# Results for point defects in crystals that contain molybdenum: defect formation energy and gap between filled and empty levels

The table lists the defect formation energy and gap between filled and empty levels of 6 point defects in crystals that contain molybdenum, calculated with rVV10 in VASP.

```
crystal    crystal structure                                                       defect  defect formation energy (eV)  gap between filled and empty levels (eV)
Mo2Te3Se                P3m1  Se-on-Mo antisite (next to 3 Se and 3 Te), cell of 24 atoms                           4.1                                       0.0
Mo2TeSeS2               P3m1   Se-on-Mo antisite (next to 3 S and 3 Te), cell of 24 atoms                           4.1                                       0.0
WMo3Te8                 Pmm2            Mo-on-Te antisite (site 2 of 4), cell of 24 atoms                           3.8                                       0.0
Mo2TeS3                 P3m1                    S vacancy (site 1 of 3), cell of 23 atoms                           3.2                                       0.0
WMoSe3S                 P3m1                   Se vacancy (site 3 of 3), cell of 23 atoms                           2.7                                       0.0
MoSe2                    R3m                   Se vacancy (site 1 of 2), cell of 35 atoms                           2.6                                       0.5
```

In most cases, the gap between filled and empty levels is smaller where the defect formation energy is higher. Each defect is neutral. The reference for exchanged atoms is the corresponding pure element.